## Young's modulus, mean nearest-neighbour distance and bulk modulus of crystals that contain tantalum

The 20 crystals that contain tantalum in this table are compared by Young's modulus, mean nearest-neighbour distance and bulk modulus. The calculations used MACE-MPA-0 and were run in MACE. No calculation is involved in the mean atomic mass, which follows from the composition given by the formula.

| crystal | structure | Young's modulus (GPa) | mean nearest-neighbour distance (Å) | mean atomic mass (u) | bulk modulus (GPa) |
|---|---|---|---|---|---|
| Ta2WN3 | R32 | 350.25 | 2.2035 | 97.96 | 372 |
| Ta6CN5 | Amm2 | 253.88 | 2.0679 | 97.31 | 298 |
| Ta3NbC4 | P-6m2 | 218.33 | 2.1270 | 85.47 | 298 |
| Ta2WN3 | P3 | 204.57 | 2.0497 | 97.96 | 290 |
| Ta8C5 | R-3m | 279.38 | 2.1815 | 115.97 | 275 |
| HfTa2NbV2C4 | Pc | 291.32 | 2.1430 | 78.32 | 252 |
| TiTaCo6 | P4/mmm | 253.23 | 2.5503 | 72.80 | 211 |
| Ta3NbRu4 | Pmmm | 181.22 | 2.7323 | 130.00 | 211 |
| TaNb3Cr8 | P3m1 | 181.85 | 2.5758 | 72.97 | 209 |
| Ta5Nb | P-3m1 | 90.20 | 2.8645 | 166.28 | 193 |
| TaNbCr2O8 | C222 | 168.99 | 2.0007 | 42.15 | 173 |
| TaGeC2 | P3m1 | 165.24 | 2.0215 | 69.40 | 171 |
| TaAl2Co | I-4m2 | 126.13 | 2.7238 | 73.46 | 166 |
| TaSO | Cmmm | 196.01 | 2.1942 | 76.34 | 165 |
| TaAl6W | C2/m | 261.45 | 2.6313 | 65.84 | 162 |
| Na4Ta2NbBiO12 | I4/mmm | 225.82 | 2.1484 | 47.39 | 158 |
| HfTaSi2 | Pmmm | 144.32 | 2.6477 | 103.90 | 144 |
| CaTaFe4 | F-43m | 124.55 | 2.6248 | 74.07 | 143 |
| La3YTa2Nb2O16 | C2 | 133.26 | 1.9929 | 54.56 | 121 |
| Li2TaVGa2S8 | C2/m | 50.23 | 2.4047 | 45.84 | 57 |

As a rule, a higher bulk modulus goes with a higher Young's modulus, though not in every case. The tendency does not hold for Ta3NbRu4 and TaAl6W. The bulk modulus of Ta3NbRu4, 211 GPa, is higher than that of TaAl6W, 162 GPa, but its Young's modulus, 181.22 GPa, is lower than the 261.45 GPa of TaAl6W. The bulk modulus ranges from 57 GPa for Li2TaVGa2S8 to 372 GPa for Ta2WN3 (R32). Of the crystals in the table, 3 contain nitrogen. Their mean bulk modulus is 320 GPa, against 183 GPa for the remaining crystals.